The table lists the basal-plane lattice thermal conductivity at 300 K, maximum zone-centre phonon frequency without LO shift, density and formation energy of 17 crystals that contain gallium, calculated with PBEsol in the unnamed plane-wave code.

| crystal | structure | basal-plane lattice thermal conductivity at 300 K (W/(m K)) | max. phonon at Γ, no LO shift (cm⁻¹) | density (g/cm³) | formation energy (eV/atom) |
|---|---|---|---|---|---|
| GaIn2SbAs2 | P3m1 | 8 | 215 | 5.6 | −0.1205 |
| Ga3In2Sb5 | R3m | 10 | 212 | 5.6 | −0.0822 |
| AlGaIn2Sb4 | P-4m2 | 12 | 308 | 5.3 | −0.0773 |
| GaIn2As3 | I-4m2 | 16 | 241 | 5.5 | −0.2187 |
| Ga3InAs2P2 | P3m1 | 17 | 358 | 4.9 | −0.2761 |
| AlGaIn2As4 | P-4m2 | 17 | 351 | 5.1 | −0.2628 |
| Ga5Sb4As | R3m | 19 | 247 | 5.5 | −0.1407 |
| Ga2SbP | P-4m2 | 25 | 323 | 5.0 | −0.1940 |
| Ga2In5P7 | R3m | 29 | 363 | 4.6 | −0.2382 |
| Ga3AlAs4 | R3m | 32 | 366 | 4.9 | −0.3452 |
| AlGa3As2P2 | R3m | 35 | 433 | 4.3 | −0.3848 |
| Al2GaInP4 | P3m1 | 37 | 440 | 3.5 | −0.4158 |
| AlGaIn2P4 | P-4m2 | 39 | 422 | 4.1 | −0.3329 |
| Ga3In2P5 | I-4m2 | 47 | 364 | 4.5 | −0.3052 |
| GaB2SbAs2 | P3m1 | 53 | 651 | 5.6 | 0.1323 |
| Ga3In2N5 | I-4m2 | 89 | 650 | 6.5 | −0.3006 |
| GaN | wurtzite | 226 | 678 | 6.1 | −0.5875 |

At the top of the basal-plane lattice thermal conductivity at 300 K scale stands GaN with 226 W/(m K), at the bottom GaIn2SbAs2 with 8 W/(m K). Crystals with a higher maximum zone-centre phonon frequency without LO shift tend to have a higher basal-plane lattice thermal conductivity at 300 K as well. Compared with Ga3In2P5, AlGa3As2P2 has a higher maximum zone-centre phonon frequency without LO shift (433 cm⁻¹ against 364 cm⁻¹) but a lower basal-plane lattice thermal conductivity at 300 K (35 W/(m K) against 47 W/(m K)), contrary to the trend.

Whether every crystal listed here can actually be made is not settled by such calculations, and some are known only on paper.